Here we collect 16 nitrogen interstitials in crystals that contain gallium and list their defect formation energy and maximum shift of a host atom. All values were calculated with MACE-MPA-0, using MACE.

```
crystal,crystal structure,defect,defect formation energy (eV),max. shift of a host atom (Å)
GaAl3N4,P-42m,"N interstitial, −3% biaxial strain in the (001) plane, cell of 33 atoms",4.3,0.654
Al4GaN5,C2/m,"N interstitial, cell of 31 atoms",4.1,0.579
InGaZnO4,R3m,"N interstitial, cell of 29 atoms",3.9,0.645
GaAlN2,P3m1,"N interstitial, cell of 49 atoms",3.7,0.737
Al2Ga3InN6,Cm,"N interstitial, cell of 25 atoms",3.3,0.732
Ga3In2N5,R3m,"N interstitial, cell of 31 atoms",2.7,0.682
Al2GaInN4,Pm,"N interstitial, cell of 33 atoms",2.5,0.683
GaN,rock salt,"N interstitial, cell of 33 atoms",2.4,0.658
GaInN2,P3m1,"N interstitial, cell of 37 atoms",2.4,0.583
Sc3GaInN5,Cm,"N interstitial, cell of 31 atoms",2.3,0.688
ScAl2GaN4,Pm,"N interstitial, cell of 33 atoms",2.2,0.732
Sc2GaIn2N5,Cm,"N interstitial, cell of 31 atoms",2.2,0.667
ScGaIn4N6,C2/m,"N interstitial, cell of 25 atoms",2.1,0.743
Sc2AlGaN4,I-4,"N interstitial, cell of 33 atoms",1.8,0.631
LaGa2,P6/mmm,"N interstitial, cell of 25 atoms",-0.9,0.239
Al5Ga2,R-3m,"N interstitial, cell of 29 atoms",-1.3,0.133
```

The maximum shift of a host atom runs from 0.133 Å for the N interstitial in Al5Ga2 up to 0.743 Å for the N interstitial in ScGaIn4N6. Knowing the defect formation energy of a crystal here tells you little about its maximum shift of a host atom. The 13 crystals that contain nitrogen have a mean maximum shift of a host atom of 0.675 Å. For the others the mean is 0.339 Å.

For the defects, two conventions apply: they are neutral, and their energies are for exchange of atoms with the pure elements.